We report here the density and volume per atom of 21 crystals of space group Pn-3m, as calculated at the PBE level in VASP 6.6.1. The column for mean atomic mass requires no calculation, since it is fixed by the formula of each crystal. Calculations with PBE typically overestimate volumes by a small amount and therefore underestimate densities slightly.

```
crystal  density (g/cm³)  mean atomic mass (u)  volume per atom (Å³)
KI2                  1.9                 97.63                  84.1
Ba2Be                2.8                 94.56                  56.5
Pb2Se                5.8                164.46                  46.8
In3Sb2               5.4                117.60                  36.0
ReBi2                9.5                201.39                  35.3
GaSb2                4.9                104.41                  35.2
Ti2Te                3.6                 74.44                  34.0
Ti2Sn                3.5                 71.48                  33.7
Pt2Te                9.0                172.59                  31.9
TaSi2                4.4                 79.04                  30.0
Cd2Se3               5.4                 92.35                  28.2
MnSb2                5.9                 99.49                  27.9
Au2S                 9.4                142.00                  25.2
Y2N                  4.4                 63.94                  24.2
V2S                  3.5                 44.65                  21.2
Ti2Si3               3.0                 36.00                  20.2
B2Te                 4.2                 49.74                  19.8
SnC2                 4.2                 47.58                  18.6
Nb2O                 6.9                 67.27                  16.2
GaC2                 3.5                 31.25                  14.9
Si2N                 3.1                 23.39                  12.4
```

Values of the volume per atom range from 12.4 Å³ for Si2N to 84.1 Å³ for KI2. Crystals with a higher mean atomic mass generally have a larger volume per atom as well. The comparison of Pt2Te with Ba2Be runs counter to this trend. Although Pt2Te has the higher mean atomic mass of the two (172.59 u against 94.56 u), its volume per atom is smaller (31.9 Å³ against 56.5 Å³). The mean atomic mass of KI2 (97.63 u) is close to that of MnSb2 (99.49 u), whereas their volumes per atom differ appreciably (84.1 Å³ and 27.9 Å³).